Here we summarize r2SCAN calculations in the unnamed code of the volume per atom and density for 14 crystals of space group P-4m2 that contain gold.

| crystal | volume per atom (Å³) | density (g/cm³) |
|---|---|---|
| Au8GePb3 | 21.159 | 14.85 |
| Hf2In3Au3 | 19.760 | 13.58 |
| Au8Ge3Pb | 20.498 | 13.51 |
| Zr2In3Au3 | 20.070 | 11.56 |
| In2Au2SnSb | 24.888 | 9.61 |
| Sc2Au2GeSn | 21.371 | 8.74 |
| La2AgAuSb4 | 26.630 | 8.34 |
| Y2AgAuSb4 | 24.410 | 8.25 |
| InAuSb2 | 32.074 | 7.19 |
| Ca2AgAuSb4 | 25.339 | 7.14 |
| Ti2CuAuSi4 | 14.441 | 6.74 |
| Ga3AuAs2Se2 | 23.741 | 6.24 |
| La2Ti3AuSi4 | 19.723 | 6.15 |
| Al3AuAs2Se2 | 23.610 | 5.15 |

In this table there is no clear relation between the density and the volume per atom. Mean atomic mass divided by volume per atom gives the density. In units of u and Å³ this has to be multiplied by 1.6605 to come out in g/cm³. The volume per atom spans from 14.441 Å³ for Ti2CuAuSi4 to 32.074 Å³ for InAuSb2.